Each row of the table is one of 9 crystals that contain gadolinium, and the columns give its formation energy, density, mean nearest-neighbour distance and net spin moment per atom. The numbers were calculated in VASP with PBE. Keep in mind that these calculations say nothing about whether each crystal can be made. Some have never been made and exist only on paper.

\begin{tabular}{lrrrr}
\hline
crystal & formation energy (eV/atom) & density (g/cm³) & mean nearest-neighbour distance (Å) & net moment per atom (μB) \\
\hline
GdGa3O6 (Cm) & -2.177 & 6.1 & 1.924 & 0.700 \\
GdAlHg (P6\_3/mmc) & -0.457 & 9.2 & 2.895 & 2.453 \\
GdZnPb (P6\_3/mmc) & -0.350 & 9.6 & 2.995 & 2.396 \\
GdAl2GaO6 (R3) & -2.736 & 6.0 & 1.957 & 0.700 \\
GdAgPb (P6\_3/mmc) & -0.391 & 10.2 & 3.023 & 2.437 \\
GdScSb4 (Amm2) & -0.610 & 7.3 & 3.131 & 1.150 \\
Gd3AlGe (Pm-3m) & -0.117 & 5.8 & 2.954 & 4.295 \\
Gd2YSbC (P4/mmm) & -0.667 & 7.5 & 2.655 & 2.849 \\
LiGdSO (P4/nmm) & -2.434 & 5.4 & 2.349 & 1.750 \\
\hline
\end{tabular}

If you separate the 3 crystals that contain oxygen from the others, their mean net spin moment per atom is 1.050 μB, against 2.597 μB for the remainder. Across the table, a larger net spin moment per atom tends to go with a higher formation energy. Gd2YSbC and GdZnPb are an example where the tendency fails: the net spin moment per atom of Gd2YSbC is larger (2.849 μB against 2.396 μB), and still its formation energy, -0.667 eV/atom, is lower than the -0.350 eV/atom found for GdZnPb.